Table of Debye temperature and density for crystals of space group Pmm2

Listed in this table are 10 crystals of space group Pmm2, together with their Debye temperature and density. All values were calculated with EAM using LAMMPS.

\begin{tabular}{lrr}
\hline
crystal & elastic Debye temperature (K) & density (g/cm³) \\
\hline
NiCu7Ag2Pt2 & 252.4 & 11.9 \\
Fe3Ni4Pd4Pt & 317.4 & 11.2 \\
Fe3NiPdPt & 287.3 & 11.7 \\
FeNi2Pd & 335.3 & 9.5 \\
FeCoNiCu & 374.5 & 8.6 \\
Fe3Co5 & 412.3 & 8.5 \\
FeCo2Pd3 & 330.2 & 10.3 \\
FeCo2Ni4Au & 337.0 & 10.7 \\
AlCoNiPt & 296.4 & 10.8 \\
Fe3Co4Ni5 & 398.4 & 8.6 \\
\hline
\end{tabular}

- Crystals with a higher Debye temperature tend, on the whole, to have a lower density.
- An exception is found in Fe3Ni4Pd4Pt and AlCoNiPt. The Debye temperature of Fe3Ni4Pd4Pt is higher (317.4 K against 296.4 K), but its density, at 11.2 g/cm³, is higher than that of AlCoNiPt, at 10.8 g/cm³.
- The values of density lie between 8.5 g/cm³, found for Fe3Co5, and 11.9 g/cm³, found for NiCu7Ag2Pt2.